Mean nearest-neighbour distance and formation energy for a set of crystals that contain tellurium

Here are 18 crystals that contain tellurium with their mean nearest-neighbour distance and formation energy. None of these numbers were measured. They come from r2SCAN+rVV10 calculations run in the unnamed plane-wave code.

| crystal | structure | mean nearest-neighbour distance (Å) | formation energy (eV/atom) |
|---|---|---|---|
| Sc2TeSeS | Cm | 2.68 | -1.8191 |
| Bi4TeSO4 | Cmmm | 2.52 | -1.0526 |
| HfPtTe2Se2 | P3m1 | 2.67 | -0.8211 |
| Mg2CdHg2Te5 | C222 | 2.80 | -0.5656 |
| Mo4Te5S3 | Cm | 2.53 | -0.5600 |
| Ga2TeSe | P6_3mc | 2.50 | -0.5130 |
| GaInTe2 | P6_3mc | 2.68 | -0.4030 |
| Bi4Te3S3 | R3m | 2.96 | -0.3867 |
| In5SbTe7Se2 | P3m1 | 2.90 | -0.3767 |
| W3MoTe4Se4 | Pm | 2.61 | -0.3443 |
| Bi4Te3S3 | C2/m | 2.85 | -0.3261 |
| TaSnTe4 | P2/m | 2.82 | -0.2707 |
| Ga2Ge2Te5 | P-3m1 | 2.81 | -0.1330 |
| GeSb2Te2S2 | R3m | 2.81 | -0.1283 |
| Hg3TeS2 | I4/mmm | 2.67 | -0.0914 |
| Ge3TeS2 | I4/mmm | 2.66 | -0.0863 |
| WTe2 | P6_3/mmc | 2.72 | -0.0833 |
| P4Te3 | R-3m | 2.65 | 0.2572 |

The mean nearest-neighbour distance and the formation energy vary here without a clear connection. Compare Sc2TeSeS and HfPtTe2Se2. Their mean nearest-neighbour distance barely differs: 2.68 Å against 2.67 Å. Their formation energy does: -1.8191 eV/atom against -0.8211 eV/atom. At the top for formation energy stands P4Te3, with 0.2572 eV/atom. At the bottom stands Sc2TeSeS, with -1.8191 eV/atom.